## Table of defect formation energy, density of states near the Fermi level and maximum shift of a host atom for platinum interstitials

The table lists defect formation energy, density of states near the Fermi level and maximum shift of a host atom for 6 platinum interstitials. All values were calculated with PBE+D3(BJ) in VASP.

| crystal | crystal structure | defect | defect formation energy (eV) | DOS within 0.4 eV of the Fermi level (states/eV per atom) | max. shift of a host atom (Å) |
|---|---|---|---|---|---|
| PtTe2 | CdI2 type | Pt interstitial, cell of 28 atoms | 2.5 | 0.43 | 0.2 |
| PtSe2 | CdI2 type | Pt interstitial, −1.5% biaxial strain in the (0001) plane, cell of 28 atoms | 2.3 | 0.37 | 0.2 |
| Pt2TeS3 | P3m1 | Pt interstitial, cell of 25 atoms | 2.2 | 0.32 | 0.4 |
| PtSeS | P-3m1 | Pt interstitial, cell of 25 atoms | 2.1 | 0.32 | 0.5 |
| PtSnSe4 | P-3m1 | Pt interstitial, cell of 25 atoms | 1.0 | 0.23 | 0.5 |
| Pt2Te3 | R-3m | Pt interstitial, cell of 31 atoms | 0.9 | 0.34 | 0.2 |

At 0.43 states/eV per atom, the Pt interstitial in PtTe2 has the highest density of states near the Fermi level in the table. At the other end stands the Pt interstitial in PtSnSe4, with 0.23 states/eV per atom. The maximum shift of a host atom and the density of states near the Fermi level tend to move in opposite directions in this table. All defects here carry no charge. Atoms are exchanged with the pure elements in the energy reference.